Band gaps of crystals that contain chlorine

Below are 16 crystals that contain chlorine. The columns give their band gaps. These values come from PBEsol calculations in VASP 6.6.1. The mean atomic mass does not come from the calculations. The formula fixes it.

| crystal | structure | mean atomic mass (u) | band gap (eV) |
|---|---|---|---|
| CsPbCl3 | R-3m | 89.3 | 1.9 |
| In3SCl | Pm-3m | 82.4 | 0.0 |
| SrCl2 | P3m1 | 52.8 | 5.2 |
| Mg2SbCl | R-3m | 51.5 | 0.0 |
| CuCl | zinc blende | 49.5 | 0.6 |
| Cu2GeCl4 | I4/mmm | 48.8 | 0.0 |
| ZnCl2 | R-3m | 45.4 | 4.2 |
| NaSrCl3 | Pna2_1 | 43.4 | 5.1 |
| NaCl | CsCl type | 29.2 | 4.0 |
| NaCl | I4mm | 29.2 | 4.9 |
| NaCl | rock salt | 29.2 | 5.0 |
| NaCl | I4/mmm | 29.2 | 4.9 |
| HCl | rock salt | 18.2 | 0.0 |
| HCl | I4mm | 18.2 | 5.1 |
| HCl | I4/mmm | 18.2 | 2.9 |
| H21ClO10 | P1 | 6.8 | 4.1 |

Among the crystals here, 5 contain sodium. For these, the band gap averages 4.8 eV. For all others it averages 2.2 eV. No clear link between the mean atomic mass and the band gap appears in this table. Band gaps calculated with PBEsol are usually smaller than measured ones.